For 10 crystals that contain lanthanum, the bulk modulus, electron–phonon coupling constant, Young's modulus and Debye temperature were calculated with r2SCAN, using the unnamed plane-wave code. The results are given in the following table.

| crystal | bulk modulus (GPa) | electron–phonon coupling λ | Young's modulus (GPa) | elastic Debye temperature (K) |
|---|---|---|---|---|
| LaAl2 (cubic Laves) | 71 | 0.66 | 119.8 | 375 |
| LaH2 (fluorite) | 64 | 0.26 | 92.9 | 358 |
| LaS (rock salt) | 85 | 0.43 | 109.2 | 312 |
| La3AlN (Pm-3m) | 69 | 0.38 | 111.9 | 311 |
| LaRh2 (cubic Laves) | 146 | 0.32 | 131.0 | 275 |
| LaMg2 (cubic Laves) | 37 | 0.54 | 54.1 | 263 |
| LaPt2 (cubic Laves) | 156 | 0.21 | 170.1 | 258 |
| La3ScN (Pm-3m) | 57 | 0.67 | 79.8 | 257 |
| LaSe (rock salt) | 73 | 0.46 | 88.8 | 253 |
| La3YN (Pm-3m) | 53 | 0.82 | 72.5 | 236 |

The electron–phonon coupling constant ranged from 0.21 for LaPt2 to 0.82 for La3YN. Crystals with a higher Young's modulus generally had a smaller electron–phonon coupling constant. A comparison of LaAl2 and LaH2 gave a contrary result: LaAl2 had a higher Young's modulus (119.8 GPa, against 92.9 GPa for LaH2), but its electron–phonon coupling constant was larger (0.66, against 0.26). La3ScN and LaMg2 also departed from the tendency: the Young's modulus of La3ScN was higher (79.8 GPa compared with 54.1 GPa), but its electron–phonon coupling constant (0.67) was larger than the electron–phonon coupling constant of LaMg2 (0.54). Separating the 3 crystals that contain nitrogen from the others gave a mean electron–phonon coupling constant of 0.62 for the former and 0.41 for the latter.